Using PET-OMat-S in UPET, we obtained the density and volume per atom of 9 crystals of space group P4/mmm. The table shows them. The column for mean atomic mass is derived from the formula rather than calculated.

| crystal | mean atomic mass (u) | density (g/cm³) | volume per atom (Å³) |
|---|---|---|---|
| Y2Al5GaN8 | 30.91 | 4.844 | 10.594 |
| Fe7Co4Ni3 | 57.34 | 8.313 | 11.453 |
| Fe7Ni | 56.20 | 8.112 | 11.505 |
| VCr5Co4 | 54.67 | 7.729 | 11.745 |
| BaSrHf2O6 | 67.79 | 7.764 | 14.498 |
| LaLuN2 | 85.47 | 8.760 | 16.201 |
| LaGa5Co | 78.07 | 6.841 | 18.948 |
| Ca6GeSnO2 | 46.38 | 3.494 | 22.046 |
| HgPbBi2 | 206.44 | 11.325 | 30.268 |

The density largely follows the mean atomic mass. Crystals with a higher mean atomic mass mostly show a higher density. An exception is LaGa5Co. Its mean atomic mass of 78.07 u is higher than the 56.20 u of Fe7Ni. Its density of 6.841 g/cm³ is lower than the 8.112 g/cm³ of Fe7Ni. More space per atom makes LaGa5Co less dense than Fe7Ni. The volume per atom is 18.948 Å³ for LaGa5Co and 11.505 Å³ for Fe7Ni. This more than offsets the heavier atoms of LaGa5Co. HgPbBi2 has the highest density, 11.325 g/cm³. Ca6GeSnO2 has the lowest density, 3.494 g/cm³.